**Mean nearest-neighbour distance, work function, density of states near the Fermi level and surface energy of films with (100) faces**

The values in the following table are mean nearest-neighbour distance, work function, density of states near the Fermi level and surface energy for 8 films with (100) faces, all computed with PBE in SIESTA 5.4.2.

| crystal | crystal structure | film | mean nearest-neighbour distance (Å) | work function (eV) | DOS within 0.2 eV of the Fermi level (states/eV per atom) | surface energy (J/m²) |
|---|---|---|---|---|---|---|
| TiSi2(100) | Fddd | 6.0 Å | 2.504 | 3.8 | 0.71 | 2.181 |
| NbWO4(100) | Cmmm | 10.6 Å | 1.974 | 4.4 | 0.49 | 1.498 |
| NiPdGe2(100) | Pmn2_1 | 8.8 Å | 2.425 | 4.4 | 0.51 | 1.270 |
| NiIrSi2(100) | Pmn2_1 | 7.0 Å | 2.321 | 4.6 | 0.50 | 2.167 |
| TiNbO4(100) | Cmmm | 13.2 Å | 1.926 | 4.8 | 0.47 | 0.598 |
| Al3Sn(100) | I4/mmm | 8.5 Å | 2.891 | 4.0 | 0.49 | 0.566 |
| W3Mo2(100) | C2/m | 10.6 Å | 2.682 | 3.6 | 0.71 | 3.588 |
| NiGe(100) | Pnma | 5.3 Å | 2.374 | 4.4 | 0.69 | 1.690 |

In most pairs of crystals, the one with the higher surface energy also has the higher density of states near the Fermi level. For NbWO4(100) and NiPdGe2(100) the order is different: NbWO4(100) has the higher surface energy (1.498 J/m² versus 1.270 J/m²), while its density of states near the Fermi level (0.49 states/eV per atom) is lower than that of NiPdGe2(100) (0.51 states/eV per atom). The highest surface energy in the table belongs to W3Mo2(100) (3.588 J/m²), the lowest to Al3Sn(100) (0.566 J/m²).